### Crystals with the half-Heusler structure: Drude plasma energy, electron–phonon coupling constant, elastic constant C11 and phonon-limited resistivity at 300 K

We calculated Drude plasma energy, electron–phonon coupling constant, elastic constant C11 and phonon-limited resistivity at 300 K for 7 crystals with the half-Heusler structure with r2SCAN, using the unnamed plane-wave code. The table gives the results.

| crystal | Drude plasma energy (eV) | electron–phonon coupling λ | C11 (GPa) | resistivity from phonons at 300 K (μΩ cm) |
|---|---|---|---|---|
| CuAgSn | 8.367 | 0.4 | 116.7 | 6 |
| CuAgPt | 3.369 | 0.1 | 175.2 | 12 |
| AlGaAu | 8.040 | 0.4 | 134.4 | 7 |
| AlCuRh | 5.510 | 0.6 | 159.9 | 23 |
| CoPtSi | 6.296 | 0.1 | 385.7 | 4 |
| AlCuAg | 9.317 | 0.5 | 112.2 | 6 |
| InCuAg | 8.818 | 0.4 | 100.7 | 5 |

In most cases, the Drude plasma energy decreases as the elastic constant C11 increases. Against this tendency, CoPtSi has a higher elastic constant C11 than CuAgPt (385.7 GPa against 175.2 GPa) and still a higher Drude plasma energy (6.296 eV against 3.369 eV). CoPtSi has the highest elastic constant C11 in the table, 385.7 GPa. The lowest elastic constant C11, 100.7 GPa, belongs to InCuAg. Separating the 4 crystals that contain silver gives a mean elastic constant C11 of 126.2 GPa for them and 226.7 GPa for the rest.